## Mean nearest-neighbour distance and formation energy of crystals that contain carbon

Calculated mean nearest-neighbour distance and formation energy for 12 crystals that contain carbon follow. Method: PBE, program: the unnamed code. Atomic masses were taken from the formulas. They are not calculation output.

| crystal | mean nearest-neighbour distance (Å) | mean atomic mass (u) | formation energy (eV/atom) |
|---|---|---|---|
| GeC (Cm) | 1.815 | 42.32 | 0.71 |
| Ge3C (P2/m) | 2.035 | 57.48 | 0.52 |
| Ge2Te6C (C222) | 2.425 | 102.54 | 0.49 |
| SnGeSiC (Imm2) | 2.015 | 57.86 | 0.39 |
| Hf2Si4Ge5C (P3m1) | 2.343 | 70.37 | 0.32 |
| Si4Ge4SnC (Imm2) | 2.326 | 53.36 | 0.25 |
| LiCdC12 (P6/mmm) | 1.704 | 18.82 | -0.08 |
| ZrSi6C7 (R3m) | 1.919 | 24.56 | -0.16 |
| Ti2NbAlC2 (P3m1) | 2.252 | 39.94 | -0.78 |
| Ta2V2CN3 (Fmm2) | 2.139 | 64.73 | -0.87 |
| Zr3Hf2NbC3N3 (P31m) | 2.266 | 66.80 | -1.14 |
| Ti6CN5 (Cmmm) | 2.120 | 30.77 | -1.60 |

Mean nearest-neighbour distance and mean atomic mass tend to rise together: where mean nearest-neighbour distance is larger, mean atomic mass is usually higher. Ti2NbAlC2 and SnGeSiC go against this tendency. Ti2NbAlC2 has the larger mean nearest-neighbour distance (2.252 Å against 2.015 Å), yet its mean atomic mass is lower: 39.94 u against 57.86 u. Comparing Si4Ge4SnC with Ta2V2CN3 gives a further exception. With 2.326 Å, the mean nearest-neighbour distance of Si4Ge4SnC is larger than the 2.139 Å of Ta2V2CN3, but the mean atomic mass of Si4Ge4SnC is lower: 53.36 u versus 64.73 u. With mean nearest-neighbour distance of 2.139 Å and 2.120 Å, Ta2V2CN3 and Ti6CN5 are near twins in that respect. In mean atomic mass they differ: 64.73 u and 30.77 u. Mean nearest-neighbour distance is largest for Ge2Te6C, at 2.425 Å, and smallest for LiCdC12, at 1.704 Å.